Crystals of space group R3m that contain antimony: density and volume per atom

The table lists the density and volume per atom of 17 crystals of space group R3m that contain antimony, calculated with PET-MAD-S 1.6 in UPET 0.3.1. The mean atomic mass is not a calculated result but follows from the formula.

\begin{tabular}{lrrr}
\hline
crystal & mean atomic mass (u) & density (g/cm³) & volume per atom (Å³) \\
\hline
Al8SbAs3P4 & 42.89 & 3.170 & 22.47 \\
Al4Sb2PN & 49.55 & 3.773 & 21.81 \\
Al2SbP & 51.67 & 3.460 & 24.80 \\
Al7Sb2As4P & 54.50 & 3.717 & 24.35 \\
BSbAsP & 59.62 & 5.147 & 19.23 \\
Al3GaSbAs3 & 62.15 & 4.219 & 24.46 \\
InBSbN & 65.35 & 6.250 & 17.36 \\
Al7Sb6As & 71.03 & 4.129 & 28.57 \\
NbSbF & 77.89 & 6.540 & 19.78 \\
Ga5Sb3As2 & 86.37 & 5.422 & 26.45 \\
Al2Ga3Sb5 & 87.19 & 4.963 & 29.17 \\
Al2In3Sb4N & 89.95 & 5.213 & 28.65 \\
Y2CoAgSb2 & 98.02 & 7.031 & 23.15 \\
AlGa2In2Sb5 & 100.49 & 5.303 & 31.47 \\
In5Sb3AsP & 104.53 & 5.481 & 31.67 \\
In2AuSn2Sb & 130.97 & 7.918 & 27.47 \\
SrHfBiSb & 149.21 & 7.991 & 31.01 \\
\hline
\end{tabular}

As a rule, where the density is higher, the mean atomic mass is higher too. Exceptions exist. For InBSbN, the density is 6.250 g/cm³ and the mean atomic mass 65.35 u, for Al2Ga3Sb5 they are 4.963 g/cm³ and 87.19 u, so the density of InBSbN is higher while its mean atomic mass is lower. Al2Ga3Sb5 has heavier atoms than InBSbN and is still less dense. Each atom of Al2Ga3Sb5 occupies 29.17 Å³, each atom of InBSbN only 17.36 Å³, and this difference in volume decides the density. At 7.991 g/cm³, the density of SrHfBiSb is the highest in the table. At 3.170 g/cm³, that of Al8SbAs3P4 is the lowest. Averaged over the 9 crystals that contain aluminium, the density is 4.216 g/cm³, against 6.473 g/cm³ for the others.